The table lists 8 point defects in crystals that contain nitrogen with their outward shift of the neighbours and defect formation energy. Every value comes from my LDA calculations in SIESTA 5.4.2.

```
crystal    crystal structure                                                                              defect  mean outward shift of neighbours (Å)  defect formation energy (eV)
InN                rock salt                                                        In vacancy, cell of 31 atoms                                  0.15                         4.242
Si3N4                  I-43d                                                        Si vacancy, cell of 27 atoms                                  0.10                         7.601
ZrIN                    R-3m                                                         N vacancy, cell of 23 atoms                                  0.05                         3.908
Li3N                  P6/mmm  Li vacancy (2-fold site), +1% biaxial strain in the (0001) plane, cell of 31 atoms                                  0.05                         3.263
SiGe5N8                 R-3m                                          N vacancy (next to 4 Ge), cell of 27 atoms                                 -0.03                         3.392
Al4In2P5N                 Cm                                    P-on-Al antisite (site 3 of 4), cell of 24 atoms                                 -0.04                         2.312
Li4IN                   R-3m                                                         I vacancy, cell of 23 atoms                                 -0.10                         4.000
Cu3N               ReO3 type                                                         N vacancy, cell of 31 atoms                                 -0.11                         2.088
```

Of all the crystals here, the In vacancy in InN has the largest outward shift of the neighbours, 0.15 Å, and the N vacancy in Cu3N the smallest outward shift of the neighbours, -0.11 Å. I see a general trend: a larger outward shift of the neighbours usually comes with a higher defect formation energy. One case that goes against this is the Li vacancy in Li3N and the I vacancy in Li4IN: the Li vacancy in Li3N has the larger outward shift of the neighbours of the two (0.05 Å against -0.10 Å), yet its defect formation energy of 3.263 eV is lower than the 4.000 eV of the I vacancy in Li4IN.